For 10 crystals that contain indium, the band gaps were calculated in GPAW with PW91, and the table collects the results. The geometries used here came from an earlier relaxation with PBEsol. The mean atomic mass needed no calculation beyond the formula.

| crystal | structure | mean atomic mass (u) | band gap (eV) |
|---|---|---|---|
| GaIn2SbAs2 | P3m1 | 95.2 | 0.000 |
| GaInP2 | P-4m2 | 61.6 | 1.011 |
| ScInCu2O4 | P312 | 43.9 | 1.306 |
| AlGaIn2O6 | P-6m2 | 42.2 | 1.881 |
| InCuSeS | P3m1 | 72.3 | 0.000 |
| Ga2InSbN2 | Imm2 | 67.3 | 0.000 |
| GaIn2P3 | I-4m2 | 65.4 | 0.853 |
| Al3InO6 | Cm | 29.2 | 3.361 |
| Al2GaInAs3N | Amm2 | 59.7 | 0.000 |
| In2Au2SnSb | Pmm2 | 144.0 | 0.000 |

As a tendency, crystals with a larger band gap showed a lower mean atomic mass. GaIn2P3 and Al2GaInAs3N went against this. GaIn2P3 had the larger band gap, 0.853 eV against 0.000 eV, but its mean atomic mass, 65.4 u, was higher than the 59.7 u of Al2GaInAs3N.

Measured band gaps are usually larger than those obtained with PW91.